Values of density and volume per atom across elemental crystals

We ran RPBE calculations in the unnamed code on 10 elemental crystals and collected their density and volume per atom in the table below.

```
crystal  structure  density (g/cm³)  volume per atom (Å³)
Be        P6_3/mmc              1.8                   8.1
Ti          P6/mmm              4.5                  17.6
V             Fddd              6.0                  14.0
In             fcc              6.6                  28.8
Sb             fcc              7.2                  28.1
Fe            Fmmm              7.9                  11.7
Cu        P6_3/mmc              8.5                  12.4
Co           P-3m1              8.7                  11.2
Ag            C2/c              9.6                  18.7
Ir            Cmcm             19.9                  16.0
```

Knowing the density of a crystal here does not tell you much about its volume per atom. Density is the mean atomic mass divided by the volume per atom. With the mass in u and the volume in Å³, multiplying by 1.6605 gives the density in g/cm³.